### Calculated volume per atom and density for crystals that contain copper

We calculated the volume per atom and density of 9 crystals that contain copper with RPBE, using VASP 6.6.1. The table collects the results. Mean atomic mass comes straight from the formula, not from the calculations.

```
crystal   structure  volume per atom (Å³)  density (g/cm³)  mean atomic mass (u)
Al2Cu        P4/mmm                  16.8              3.9                 39.17
CuO          P4/mmm                  12.0              5.5                 39.77
CuO        P4_2/mmc                  11.7              5.7                 39.77
CuO            C2/c                  11.6              5.7                 39.77
Cu3N      ReO3 type                  14.6              5.8                 51.16
ZnCu      CsCl type                  13.6              7.9                 64.46
SrCu2As2     I4/mmm                  20.2              6.0                 72.91
ZrCu      rock salt                  19.9              6.5                 77.39
Ta3Cu        I4/mmm                  17.3             14.5                151.60
```

The density ranges from 3.9 g/cm³ for Al2Cu up to 14.5 g/cm³ for Ta3Cu. Crystals with a higher mean atomic mass mostly have a higher density too. SrCu2As2 and ZnCu go against this. SrCu2As2 has the higher mean atomic mass, 72.91 u to 64.46 u, while its density of 6.0 g/cm³ is lower than the 7.9 g/cm³ of ZnCu. The atoms of SrCu2As2 are heavier, yet SrCu2As2 is the less dense of the two. The reason is volume: each atom takes up 20.2 Å³ in SrCu2As2, against 13.6 Å³ in ZnCu. Density is mean atomic mass over volume per atom, so the extra room outweighs the extra mass.